## Table of transverse speed of sound, lattice parameter b and lattice parameter c for crystals of space group P2_1 that contain oxygen

In this experiment the transverse speed of sound, lattice parameter b and lattice parameter c of 8 crystals of space group P2_1 that contain oxygen were computed with PBEsol, and VASP 6.6.1 was used for all runs. The table collects the results.

| crystal | transverse speed of sound (km/s) | b (Å) | c (Å) |
|---|---|---|---|
| TiNbNO3 | 4.5 | 4.95 | 5.1056 |
| SiGeN2O | 4.5 | 4.99 | 5.3887 |
| ScTaO4 | 3.7 | 5.06 | 5.2022 |
| HfNbNO3 | 3.7 | 5.07 | 5.2520 |
| ZrNbNO3 | 4.1 | 5.10 | 5.2755 |
| YTaO4 | 3.3 | 5.18 | 5.3377 |
| NbInS2O2 | 2.7 | 5.68 | 5.8075 |
| AlNO4 | 3.0 | 7.63 | 4.5034 |

As a rule, where the transverse speed of sound is higher, the lattice parameter b is smaller. The transverse speed of sound of ZrNbNO3 is higher than that of ScTaO4, 4.1 km/s compared with 3.7 km/s, and still its lattice parameter b is larger: 5.10 Å for ZrNbNO3, 5.06 Å for ScTaO4. Averaged over the 5 crystals that contain nitrogen, the transverse speed of sound is 4.0 km/s, and over the remaining ones it is 3.2 km/s.